The table below lists the outward shift of the neighbours and maximum gap near the Fermi level of 17 point defects in crystals that contain silicon, as calculated with r2SCAN in the unnamed code.

| crystal | crystal structure | defect | mean outward shift of neighbours (Å) | max. gap near the Fermi level (eV) |
|---|---|---|---|---|
| SiGeO4 | C2 | O vacancy (site 3 of 5), cell of 35 atoms | -0.31 | 4.73 |
| Ti2SiGeO8 | C2 | O vacancy (site 1 of 4), cell of 23 atoms | -0.28 | 3.61 |
| Si6GeSnO16 | C2 | O vacancy (site 3 of 8), cell of 23 atoms | -0.28 | 4.40 |
| Si2N2O | Cmc2_1 | O vacancy, cell of 39 atoms | -0.24 | 4.91 |
| SiO2 | C2 | O vacancy (site 2 of 8), cell of 23 atoms | -0.23 | 5.82 |
| YScSiO5 | C2 | O vacancy (site 9 of 10), cell of 31 atoms | -0.20 | 2.97 |
| Si5Ge4Sn | Imm2 | Si-on-Sn antisite, cell of 50 atoms | -0.18 | 0.36 |
| Zn4SiGeO8 | I-4 | O vacancy (next to 1 Si), cell of 41 atoms | -0.11 | 2.73 |
| Si3N4 | P6_3/m | N vacancy (site 2 of 2), cell of 41 atoms | -0.08 | 2.65 |
| SiGe3O8 | P2/m | Si-on-Ge antisite (site 2 of 2), cell of 48 atoms | -0.07 | 3.22 |
| HfSiO4 | I4_1/amd | Si-on-Hf antisite, cell of 36 atoms | 0.00 | 4.09 |
| SiGe | R-3m | Ge-on-Si antisite, cell of 64 atoms | 0.04 | 0.63 |
| SiGe2Sn3N8 | Pm | Sn-on-Ge antisite (site 1 of 2), cell of 28 atoms | 0.14 | 1.54 |
| YTaSi2O8 | I-4m2 | Ta-on-Si antisite (site 2 of 2), cell of 36 atoms | 0.17 | 3.56 |
| Si2Ge3SnN8 | Pm | Sn-on-Si antisite (site 2 of 2), cell of 42 atoms | 0.24 | 2.65 |
| Si2SnC3 | Cm | Si vacancy (site 1 of 4), cell of 23 atoms | 0.43 | 1.32 |
| ZrSiC2 | R3m | Si vacancy, cell of 63 atoms | 0.47 | 0.87 |

The maximum gaps near the Fermi level range from 0.36 eV for the Si-on-Sn antisite in Si5Ge4Sn to 5.82 eV for the O vacancy in SiO2. An inverse relation between outward shift of the neighbours and maximum gap near the Fermi level is observed: a larger outward shift of the neighbours mostly goes with a smaller maximum gap near the Fermi level. Compare the Ta-on-Si antisite in YTaSi2O8 and the Si-on-Sn antisite in Si5Ge4Sn: the outward shift of the neighbours is larger for the Ta-on-Si antisite in YTaSi2O8 (0.17 Å against -0.18 Å), whereas the maximum gap near the Fermi level of the Ta-on-Si antisite in YTaSi2O8 is larger (3.56 eV against 0.36 eV). This does not follow the tendency. Similarly, the results for the Si-on-Hf antisite in HfSiO4 and the O vacancy in YScSiO5 do not fit the tendency. With 0.00 Å and -0.20 Å, respectively, the outward shift of the neighbours is larger for the Si-on-Hf antisite in HfSiO4, but the maximum gap near the Fermi level of the Si-on-Hf antisite in HfSiO4, 4.09 eV, is larger than that of the O vacancy in YScSiO5, 2.97 eV. Separating the 10 crystals that contain oxygen from the others gives mean maximum gaps near the Fermi level of 4.00 eV and 1.43 eV, respectively.